Table of maximum atomic spin moment, formation energy and volume per atom for crystals that contain indium

The following 13 crystals that contain indium were calculated with PBE+U, using VASP 6.6.1. For each crystal the table shows the maximum atomic spin moment, formation energy and volume per atom.

```
crystal	max. spin moment of an atom (μB)	formation energy (eV/atom)	volume per atom (Å³)
Gd5In3Cu2 (Cmcm)	7.1	-0.30	26.33
Gd3In5Ir6 (Immm)	6.9	-0.42	20.91
RbCrIn2F10 (Pmma)	2.9	-2.94	14.98
V4In2O9 (C2/m)	1.1	-2.16	13.84
Ba4In2Fe2O9 (Fmmm)	3.6	-2.36	17.50
Ba2InNiO5 (Fmmm)	1.7	-2.13	16.01
In2NiO4 (C2)	1.8	-1.67	12.52
Gd2InPd2 (P4/mbm)	6.9	-0.81	23.05
VZnInO4 (P222_1)	1.9	-2.12	12.22
EuIn2Tl2Pt4 (P6_3/mmc)	6.7	-0.38	22.14
InCoF4 (P2_1/c)	2.8	-2.34	14.29
InFeO2 (Fddd)	3.7	-1.26	12.75
Cr2InSbO6 (R3)	3.0	-2.01	11.87
```

Crystals with a larger volume per atom mostly have a larger maximum atomic spin moment as well, though this is a tendency and not a strict rule. Ba2InNiO5 and Cr2InSbO6 go against this trend. Ba2InNiO5 has the larger volume per atom of the two (16.01 Å³ against 11.87 Å³), yet its maximum atomic spin moment (1.7 μB) is smaller than that of Cr2InSbO6 (3.0 μB). Of all the crystals listed, Gd5In3Cu2 has the largest volume per atom, at 26.33 Å³. The smallest value belongs to Cr2InSbO6, at 11.87 Å³.